**The longitudinal speed of sound, density and Poisson's ratio of crystals that contain niobium from calculation**

The 9 crystals that contain niobium in the table were treated with PET-OMAD-S in UPET, and their longitudinal speed of sound, density and Poisson's ratio are given as calculated.

```
crystal     structure  longitudinal speed of sound (km/s)  density (g/cm³)  Poisson's ratio
Ta3Nb          P4/mmm                                 3.6           14.960             0.44
Ta3Nb3GaPt         R3                                 4.6           13.375             0.32
YNbO4            C2/c                                 6.5            5.629             0.31
Ti2TaNbN4         R3m                                 7.3            8.922             0.28
Nb5Sn3         I4/mcm                                 5.4            8.952             0.28
NbP2             C2/m                                 6.9            5.481             0.25
LiNbO3            R3c                                 6.6            4.669             0.24
TaNb2N3           R32                                 7.3           10.613             0.24
TaNbAl10          R-3                                 6.7            4.731             0.19
```

Among these crystals, the Poisson's ratio is highest for Ta3Nb (0.44) and lowest for TaNbAl10 (0.19). Crystals with a higher Poisson's ratio tend to have a higher density as well. One departure from this trend concerns YNbO4 and TaNb2N3. Although the Poisson's ratio of YNbO4 is higher (0.31 versus 0.24), its density is lower (5.629 g/cm³ versus 10.613 g/cm³).